### Calculated band gaps for crystals of three elements

The band gaps given below for 6 crystals of three elements come from calculations with RPBE in GPAW 26.7.0. The geometries used here come from earlier relaxations with PBEsol. The mean atomic mass listed in the table is taken from the formula rather than from the calculations.

| crystal | band gap (eV) | mean atomic mass (u) |
|---|---|---|
| Bi2SeO2 (I4/mmm) | 0.586 | 105.8 |
| K4ZnAs2 (R-3m) | 1.028 | 53.1 |
| LaRu2P2 (I4/mmm) | 0.000 | 80.6 |
| In3AsP2 (P3m1) | 0.353 | 80.2 |
| ZrHf3S8 (P-42m) | 0.916 | 73.6 |
| SrSnO3 (I4/mcm) | 2.004 | 50.9 |

There is a general tendency for the band gap to be smaller where the mean atomic mass is higher. Bi2SeO2 and LaRu2P2 go against this tendency: with a mean atomic mass of 105.8 u, Bi2SeO2 exceeds LaRu2P2 (80.6 u) in this respect, yet its band gap, 0.586 eV, is larger than that of LaRu2P2, 0.000 eV.